The table lists the maximum zone-centre phonon frequency without LO shift and formation energy of 8 crystals that contain yttrium, calculated with PBEsol in the unnamed plane-wave code.

```json
[
  {"crystal": "ThY", "structure": "CsCl type", "max. phonon at Γ, no LO shift (cm⁻¹)": 131.3, "formation energy (eV/atom)": 0.1512},
  {"crystal": "YCuTe2", "structure": "I-42d", "max. phonon at Γ, no LO shift (cm⁻¹)": 181.3, "formation energy (eV/atom)": -0.6264},
  {"crystal": "Y6O", "structure": "P-31m", "max. phonon at Γ, no LO shift (cm⁻¹)": 300.3, "formation energy (eV/atom)": -0.8336},
  {"crystal": "Y3ScO", "structure": "Pm-3m", "max. phonon at Γ, no LO shift (cm⁻¹)": 328.2, "formation energy (eV/atom)": -1.1793},
  {"crystal": "YRu2P2", "structure": "I4/mmm", "max. phonon at Γ, no LO shift (cm⁻¹)": 433.5, "formation energy (eV/atom)": -1.1173},
  {"crystal": "YSc2InN4", "structure": "P2/m", "max. phonon at Γ, no LO shift (cm⁻¹)": 611.2, "formation energy (eV/atom)": -1.4033},
  {"crystal": "YTaO4", "structure": "P2/c", "max. phonon at Γ, no LO shift (cm⁻¹)": 800.8, "formation energy (eV/atom)": -3.3430},
  {"crystal": "YTaO4", "structure": "Pmn2_1", "max. phonon at Γ, no LO shift (cm⁻¹)": 953.1, "formation energy (eV/atom)": -3.1465}
]
```

The formation energy ranges from -3.3430 eV/atom for YTaO4 (P2/c) to 0.1512 eV/atom for ThY. There is a tendency for the maximum zone-centre phonon frequency without LO shift to be lower when the formation energy is higher. YRu2P2 and Y3ScO go against this tendency. YRu2P2 has the higher formation energy (-1.1173 eV/atom against -1.1793 eV/atom), yet its maximum zone-centre phonon frequency without LO shift is higher: 433.5 cm⁻¹ against 328.2 cm⁻¹. The mean formation energy is -2.1256 eV/atom among the 4 crystals that contain oxygen and -0.7490 eV/atom among the rest.